# Films that contain silver: mean nearest-neighbour distance and surface energy

For 18 films that contain silver, mean nearest-neighbour distance and surface energy as calculated with MACE-MPA-0 using MACE.

| crystal | crystal structure | film | mean nearest-neighbour distance (Å) | surface energy (J/m²) |
|---|---|---|---|---|
| ZrAg(001) | P4/nmm | 13.1 Å | 2.914 | 2.267 |
| AgW2(010) | Fmmm | 11.1 Å | 2.699 | 1.790 |
| Al2CoAg(110) | P4/mmm | 6.1 Å | 2.521 | 1.341 |
| TiAgPd2(100) | Pmmn | 9.2 Å | 2.650 | 1.311 |
| AlAgO2(11-20) | P6_3/mmc | 4.3 Å | 1.886 | 1.187 |
| CeCuAgGe2(100) | I-4m2 | 4.2 Å | 2.604 | 1.030 |
| Cu2Ag3(101) | P4/nmm | 11.2 Å | 2.680 | 0.990 |
| In3Ag2Au3Pd4(010) | Imm2 | 6.3 Å | 2.835 | 0.950 |
| YAg(110) | CsCl type | 10.1 Å | 3.066 | 0.938 |
| CoAg(11-20) | WC type | 5.4 Å | 2.466 | 0.930 |
| Al3Ag(001) | C2/m | 14.9 Å | 2.789 | 0.751 |
| MgCdAg2(110) | Heusler | 4.7 Å | 2.901 | 0.683 |
| ZnAg3(0001) | P6_3/mmc | 4.6 Å | 2.890 | 0.673 |
| La2AgIrSb2(11-20) | R3m | 4.7 Å | 2.712 | 0.660 |
| Al2CuAgTe4(100) | I-42m | 9.1 Å | 2.588 | 0.612 |
| CaAg4Bi2(10-10) | R-3m | 5.6 Å | 2.920 | 0.466 |
| InAgS2(010) | Pna2_1 | 8.2 Å | 2.476 | 0.309 |
| AgCl(001) | rock salt | 14.0 Å | 2.791 | 0.145 |

ZrAg(001) has the highest surface energy (2.267 J/m²), and AgCl(001) has the lowest surface energy (0.145 J/m²). Surface energy shows no clear dependence on mean nearest-neighbour distance among these crystals. Despite close mean nearest-neighbour distance values of 2.914 Å and 2.920 Å, ZrAg(001) and CaAg4Bi2(10-10) differ clearly in surface energy: 2.267 J/m² and 0.466 J/m².